## Crystals that contain tin: formation energies

This table gives calculated formation energies for 14 crystals that contain tin. The calculations used PBE and were run in VASP. The mean atomic mass comes straight from the formula, not from the calculations.

| crystal | structure | mean atomic mass (u) | formation energy (eV/atom) |
|---|---|---|---|
| FeSn2 | P4/mmm | 98 | 0.117 |
| Zn4SnS5 | I-4m2 | 54 | −0.635 |
| SiSnSe4 | Cmmm | 77 | −0.072 |
| Ge3Sn2S5 | C2/m | 62 | −0.270 |
| Si5Ge6Sn | P3m1 | 58 | 0.061 |
| Li2SnN2 | P-3m1 | 32 | −0.267 |
| V2Rh3Sn2As | Pbam | 90 | −0.259 |
| Ni2CuSn | P3m1 | 75 | −0.109 |
| SnSiO3 | R32 | 39 | −1.612 |
| TiSnAs2Se2 | Imm2 | 79 | −0.367 |
| Zr2HfSnO8 | P-42m | 51 | −2.971 |
| Ge4Sn | R3m | 82 | 0.044 |
| InAu2Sn | F-43m | 157 | 0.064 |
| SiGe2Sn3O12 | P2 | 40 | −1.657 |

As a rule, a higher formation energy comes with a higher mean atomic mass here, with some exceptions. The tendency does not hold for Si5Ge6Sn and V2Rh3Sn2As. With 0.061 eV/atom, Si5Ge6Sn has a higher formation energy than V2Rh3Sn2As (−0.259 eV/atom), while its mean atomic mass, 58 u, is lower than that of V2Rh3Sn2As (90 u).

Averaged over the 3 crystals that contain oxygen, the formation energy is −2.080 eV/atom. For the others it is −0.154 eV/atom. The highest formation energy belongs to FeSn2 (0.117 eV/atom), the lowest formation energy to Zr2HfSnO8 (−2.971 eV/atom).

Whether every one of these crystals can actually be made is beyond what these calculations show. Some exist only on paper.